These are calculated values, not measured ones: band gaps for 6 crystals of space group I-42m, computed with MS2 using VASP 6.6.1. All geometries come from an earlier relaxation with r2SCAN. The mean atomic mass follows from the formula alone and was not computed.

```
crystal     mean atomic mass (u)  band gap (eV)
BeAg2PbS4                     70          0.000
Cu2HgSiSe4                    84          0.188
BeAg2SnS4                     59          0.728
BeAg2GeS4                     53          1.114
MgGa2Se4                      69          1.653
ScTi2AgO6                     34          1.771
```

There is a tendency for the mean atomic mass to be lower where the band gap is larger. Cu2HgSiSe4 has a larger band gap than BeAg2PbS4 (0.188 eV vs. 0.000 eV), yet the mean atomic mass of Cu2HgSiSe4 is higher: 84 u vs. 70 u.